# Electron affinity, minimum direct gap and ionisation energy across films that contain arsenic

Tabulated are calculated electron affinity, minimum direct gap and ionisation energy (r2SCAN, VASP 6.6.1) for 14 films that contain arsenic. The calculations use structures previously relaxed with PBE.

| crystal | crystal structure | film | electron affinity (eV) | minimum direct gap (eV) | ionisation energy (eV) |
|---|---|---|---|---|---|
| B2AsN(010) | C2/m | 6.6 Å | 4.787 | 0.32 | 5.110 |
| PbSbAsO6(11-20) | P312 | 7.8 Å | 4.659 | 2.91 | 7.565 |
| TlAs(110) | zinc blende | 9.0 Å | 4.489 | 0.39 | 4.884 |
| In5As2P3(11-20) | R3m | 6.4 Å | 4.429 | 1.11 | 5.312 |
| Al2AsP(11-20) | P3m1 | 6.0 Å | 4.423 | 1.69 | 5.807 |
| Al6SbAs4P(010) | Cm | 18.4 Å | 4.324 | 1.51 | 5.449 |
| AlGaSbAs(11-20) | R3m | 10.6 Å | 4.284 | 1.10 | 5.074 |
| AlInAsP(11-20) | R3m | 10.3 Å | 4.216 | 1.47 | 5.413 |
| GaIn4As3P2(100) | Imm2 | 8.5 Å | 4.039 | 1.20 | 5.236 |
| In5Sb4As(100) | I-4m2 | 4.7 Å | 4.002 | 1.03 | 5.035 |
| Al6Ga4Sb5As5(100) | – | 8 Å, Sb at the surface | 3.992 | 0.84 | 4.828 |
| AlIn2AsP2(010) | Imm2 | 12.4 Å | 3.845 | 1.61 | 5.424 |
| ZnAs(001) | Pbca | 7.6 Å | 3.833 | 1.26 | 4.968 |
| Ga5As3P2(11-20) | R3m | 4.0 Å | 3.648 | 2.17 | 5.620 |

The minimum direct gap is largest for PbSbAsO6(11-20), at 2.91 eV, and smallest for B2AsN(010), at 0.32 eV. A higher ionisation energy tends to go with a larger minimum direct gap. B2AsN(010) and ZnAs(001) run against this trend. The ionisation energy of B2AsN(010) is higher (5.110 eV against 4.968 eV), but its minimum direct gap is smaller (0.32 eV against 1.26 eV).